Using rev-vdW-DF2 in CP2K 2026.2, we calculated the minimum direct gaps of 10 crystals of three elements, and the results are listed below. For the record, rVV10 was used to relax the crystal structures before these values were calculated. The mean atomic mass is not a calculated result. It follows directly from the formula.

```
crystal,structure,minimum direct gap (eV),mean atomic mass (u)
In2Ge2O5,P-3m1,0.370,50.5
Ga2AsI,P3m1,0.376,85.3
Hf3TiS8,P-3m1,0.471,70.0
Mo2Te3Se,P3m1,0.486,108.9
Ga2PI,P3m1,0.635,74.3
WMo3Te8,P-6m2,0.847,124.4
Lu2Ge2O5,P-3m1,0.895,63.9
Hf3Se2S4,P-3m1,1.380,91.3
Hf3SnS8,P-3m1,1.689,75.9
WMoO6,Pm,2.384,47.0
```

Knowing the minimum direct gap of a crystal in this set tells you little about its mean atomic mass.